# Crystals of three elements and their calculated density of states near the Fermi level and Fermi velocity

Below are calculated values of the density of states near the Fermi level and Fermi velocity for 7 crystals of three elements, obtained with vdW-DF-cx in SIESTA 5.4.2. We took structures that had already been relaxed with PBEsol. The mean atomic mass needs no calculation, as it follows from the formula alone.

| crystal | structure | DOS within 0.2 eV of the Fermi level (states/eV per atom) | mean Fermi velocity (×10⁵ m/s) | mean atomic mass (u) |
|---|---|---|---|---|
| ZrHfN2 | P-6m2 | 0.3 | 6.4 | 74.43 |
| ScGaNi2 | Heusler | 0.6 | 4.7 | 58.02 |
| TiAlCo2 | P4/mmm | 0.7 | 2.9 | 48.18 |
| ZrVSi2 | Pmmm | 0.7 | 3.8 | 49.58 |
| RhIr2Mo | P3m1 | 0.9 | 4.5 | 145.82 |
| Ni2RhMo | P3m1 | 1.3 | 2.6 | 79.06 |
| Fe2CoNi | Heusler | 1.5 | 2.0 | 57.33 |

The Fermi velocity tends to run against the density of states near the Fermi level, being lower for most crystals whose density of states near the Fermi level is higher. RhIr2Mo and TiAlCo2 go against this tendency: with a density of states near the Fermi level of 0.9 states/eV per atom, RhIr2Mo exceeds TiAlCo2 (0.7 states/eV per atom) in this respect, yet its Fermi velocity, 4.5 ×10⁵ m/s, is higher than that of TiAlCo2, 2.9 ×10⁵ m/s. Taken as a group, the 3 crystals that contain nickel average 1.1 states/eV per atom in density of states near the Fermi level, against 0.7 states/eV per atom for all other entries.